Results for crystals of space group P-62m: density, elastic constant C13 and elastic constant C11

We calculate the density, elastic constant C13 and elastic constant C11 of 13 crystals of space group P-62m with MACE-MPA-0, using MACE 0.3.16, and collect the values in the table below.

| crystal | density (g/cm³) | C13 (GPa) | C11 (GPa) |
|---|---|---|---|
| Ni6SiGe2 | 8.3 | 155 | 287 |
| Mn3Co3Sb2As | 8.3 | 81 | 169 |
| Hf3P2S3 | 7.6 | 37 | 206 |
| Pd6SiGe2 | 9.9 | 140 | 232 |
| MnCoP | 7.2 | 103 | 271 |
| ThZnIr | 13.2 | 104 | 163 |
| Ru6Si2Ge | 9.7 | 199 | 334 |
| Zr6InCoSb | 7.3 | 86 | 175 |
| LaInPd | 8.1 | 55 | 100 |
| Pt6SiGe2 | 16.1 | 175 | 263 |
| Ti3Ni3Si2Ge | 6.1 | 132 | 217 |
| PdWGe | 13.4 | 238 | 327 |
| InAg5 | 9.7 | 48 | 101 |

The table shows a tendency for the elastic constant C11 to increase along with the elastic constant C13. ThZnIr departs from this tendency: its elastic constant C13 is higher than that of Hf3P2S3 (104 GPa against 37 GPa), yet its elastic constant C11 is lower (163 GPa against 206 GPa).

Hf3P2S3 marks the lower end of the elastic constant C13 values with 37 GPa, and PdWGe the upper end with 238 GPa. Among the 6 crystals that contain germanium, the mean elastic constant C13 is 173 GPa, against 73 GPa for all other entries. A close match in elastic constant C13 (103 GPa for MnCoP, 104 GPa for ThZnIr) comes with a clear difference in elastic constant C11 (271 GPa for MnCoP, 163 GPa for ThZnIr).